Calculated band gaps of crystals of four elements

In VASP 6.6.1, with r2SCANh, the band gaps were calculated for 9 crystals of four elements, and the table reports the results. The crystal structures had been relaxed with PBEsol before these calculations. Mean atomic masses in the table follow directly from the formulas and are not results of the calculations.

```
crystal     structure  mean atomic mass (u)  band gap (eV)
Cd5TeSe2S2      I-4m2                 91.17           1.49
Cs2SnI5Cl        I4mm                117.16           1.02
HfSnPb2O6      P4/mmm                 80.76           3.65
ZrHf2TiO8       P-42m                 52.01           4.81
Sr2ZrTiO6        I4/m                 41.03           3.99
GaCdBiS4          I-4                 74.19           2.10
Pb2SeSO6           Pm                 62.14           4.13
KAlAgF5          Pmmm                 33.62           4.79
TiSnPb2O6        Amm2                 67.70           3.35
```

Crystals with a higher mean atomic mass mostly have a smaller band gap. With a mean atomic mass of 80.76 u, HfSnPb2O6 exceeds GaCdBiS4 (74.19 u) in this respect, yet the band gap of HfSnPb2O6, 3.65 eV, is larger than that of GaCdBiS4, 2.10 eV.

Whether every one of these crystals can actually be made is not something these calculations can show. Some of them exist only on paper.